Volume per atom, density and band gap of crystals that contain oxygen from calculation

The volume per atom, density and band gap in this table belong to 12 crystals that contain oxygen and result from calculations with PBEsol in ABINIT 10.8.3. Note the difference in origin: the calculations give the other values, while the formula gives the mean atomic mass.

| crystal | structure | volume per atom (Å³) | density (g/cm³) | mean atomic mass (u) | band gap (eV) |
|---|---|---|---|---|---|
| Cs3TaO8 | I-42m | 18.5 | 5.286 | 58.97 | 3.24 |
| TiSiPb2O6 | Fm-3m | 11.0 | 8.840 | 58.63 | 1.75 |
| CeO2 | I4_1/amd | 18.0 | 5.289 | 57.37 | 1.71 |
| ZnIn4CdO8 | F-43m | 13.3 | 6.816 | 54.65 | 1.10 |
| ZnCdO2 | Cm | 13.7 | 6.334 | 52.45 | 0.00 |
| MgIn4CdO8 | F-43m | 13.4 | 6.415 | 51.71 | 1.41 |
| Sr2LiReO6 | Fm-3m | 11.9 | 6.496 | 46.44 | 1.80 |
| LaAlO3 | P3m1 | 13.0 | 5.479 | 42.78 | 2.35 |
| CsMo2BO8 | P-3m1 | 16.5 | 3.899 | 38.63 | 3.43 |
| ScGaO3 | R-3 | 10.7 | 5.040 | 32.54 | 4.22 |
| KClO3 | Pnma | 17.3 | 2.349 | 24.51 | 5.55 |
| LiAlO2 | R-3m | 8.1 | 3.384 | 16.48 | 6.35 |

As the density rises, the band gap tends to fall. TiSiPb2O6 and ZnCdO2 go against the tendency. The density of TiSiPb2O6 is higher (8.840 g/cm³, compared with 6.334 g/cm³), and still its band gap is larger: 1.75 eV compared with 0.00 eV. If you average the band gap over the 3 crystals that contain cadmium, you get 0.84 eV. For the remaining crystals you get 3.38 eV. LiAlO2 has the largest band gap in the table, 6.35 eV, and ZnCdO2 has the smallest, 0.00 eV.